The table below lists the distance to the site's neighbours, maximum gap near the Fermi level and change in volume per atom of 10 point defects in crystals that contain oxygen, which I calculated with PBEsol+D3 in SIESTA 5.4.2.

| crystal | crystal structure | defect | mean distance to neighbours (Å) | max. gap near the Fermi level (eV) | change in volume (%) |
|---|---|---|---|---|---|
| Ba2PbO4 | I4/mmm | 12.5% Cl | 2.679 | 0.5 | 15.94 |
| SrCaAu4O8 | I-4 | 12.5% Cl | 2.365 | 1.0 | 7.14 |
| LiO | P6_3/mmc | K-doped, cell of 32 atoms | 2.277 | 1.9 | 10.43 |
| AlInCdO4 | Imma | Sb-doped, cell of 28 atoms | 2.210 | 0.9 | 1.23 |
| Si2GeSnO8 | Cmm2 | 12.5% H | 2.040 | 1.0 | 4.26 |
| Bi2SeO2 | I4/mmm | 25% Ga | 1.929 | 0.3 | −3.44 |
| ZnO | wurtzite | 5.56% N | 1.920 | 0.8 | −0.12 |
| MgZnO2 | Pmn2_1 | 25% Al, +2% biaxial strain in the (001) plane | 1.830 | 1.6 | 0.92 |
| SiO2 | I-42d | Ga-doped, +1% biaxial strain in the (001) plane, cell of 24 atoms | 1.830 | 6.0 | 1.34 |
| MgZn4O5 | I-4m2 | 12.5% Al | 1.808 | 1.2 | 0.04 |

If we sort the table by distance to the site's neighbours, MgZn4O5 with 12.5% Al comes at one end with 1.808 Å and Ba2PbO4 with 12.5% Cl at the other with 2.679 Å. If I compare two crystals from the table, the one with the larger distance to the site's neighbours more often than not has the larger change in volume per atom. Not every pair fits. For Bi2SeO2 with 25% Ga and MgZnO2 with 25% Al the distance to the site's neighbours is 1.929 Å and 1.830 Å, the change in volume per atom −3.44 % and 0.92 %, so Bi2SeO2 with 25% Ga has the smaller change in volume per atom in spite of its larger distance to the site's neighbours. If I average the distance to the site's neighbours over the 3 crystals that contain zinc, I get 1.853 Å. For the rest the mean is 2.190 Å.